### Computed values of layer spacing and minimum direct gap for sheets that contain antimony

The following values of layer spacing and minimum direct gap were computed for 11 sheets that contain antimony. All calculations were performed with PBE+D3(BJ) in VASP.

<table>
<tr><th>crystal</th><th>form</th><th>layer spacing (Å)</th><th>minimum direct gap (eV)</th></tr>
<tr><td>Sb2TeSe2</td><td>parallel, Se over Se</td><td>9.612</td><td>0.411</td></tr>
<tr><td>Sb2Te2Se</td><td>turned 180°, Te over Se</td><td>10.909</td><td>0.415</td></tr>
<tr><td>Bi2SbAsTe5Se</td><td>2 layers</td><td>9.907</td><td>0.430</td></tr>
<tr><td>Sb2TeSeS</td><td>turned 180°, Te over Sb</td><td>9.669</td><td>0.459</td></tr>
<tr><td>Bi2Sb4Te9</td><td>2 layers</td><td>10.093</td><td>0.473</td></tr>
<tr><td>BiSbSe3</td><td>parallel, Se over Sb</td><td>9.790</td><td>0.511</td></tr>
<tr><td>SbAsTeSe2</td><td>turned 180°, Se over Te</td><td>9.577</td><td>0.535</td></tr>
<tr><td>Bi3SbTe3S3</td><td>2 layers</td><td>9.757</td><td>0.541</td></tr>
<tr><td>Sb2I3Cl3</td><td>2 layers</td><td>6.474</td><td>1.835</td></tr>
<tr><td>SbI3</td><td>2 layers</td><td>6.861</td><td>2.124</td></tr>
<tr><td>BiSbI6</td><td>3 layers</td><td>6.871</td><td>2.181</td></tr>
</table>

Crystals with a larger layer spacing are generally found to have a smaller minimum direct gap, although the trend is not followed in every case. If Bi2Sb4Te9 is compared with Sb2TeSe2, the tendency is seen to be reversed. The layer spacing of Bi2Sb4Te9 (10.093 Å) is larger than that of Sb2TeSe2 (9.612 Å), whereas its minimum direct gap (0.473 eV) is larger than that of Sb2TeSe2 (0.411 eV). For the 3 crystals that contain iodine, the layer spacing averages 6.735 Å. The remaining crystals average 9.914 Å. At one end of the range lies Sb2Te2Se, whose layer spacing of 10.909 Å is the largest in the table. At the other end lies Sb2I3Cl3, with 6.474 Å.